### Crystals that contain nickel: density, degree of spin polarisation near the Fermi level and maximum atomic spin moment

Listed here are 7 crystals that contain nickel together with their density, degree of spin polarisation near the Fermi level and maximum atomic spin moment, each obtained from an LDA calculation in Quantum ESPRESSO 7.5.

```
crystal             density (g/cm³)  degree of spin polarisation (%)  max. spin moment of an atom (μB)
NiPd (WC type)                 11.0                            81.18                             0.820
Ni6Pt (C2/m)                   12.0                            73.82                             0.684
CoNi2Pd3 (C2/m)                11.1                            73.39                             1.972
Co3Ni (Cu3Au type)              9.7                            71.21                             1.665
FeNi3 (Cu3Au type)              9.4                            58.92                             2.748
MnNi (CsCl type)                8.3                            45.53                             3.178
FeNi (P4/mmm)                   9.2                            17.42                             2.419
```

Taken as a whole, the table shows a tendency for the maximum atomic spin moment to be smaller in crystals whose density is higher. CoNi2Pd3 goes against this trend. Its density is higher than that of NiPd, 11.1 g/cm³ against 11.0 g/cm³. Yet its maximum atomic spin moment is larger, 1.972 μB against 0.820 μB. At 12.0 g/cm³, the density of Ni6Pt is the highest listed here. The lowest value, 8.3 g/cm³, is that of MnNi.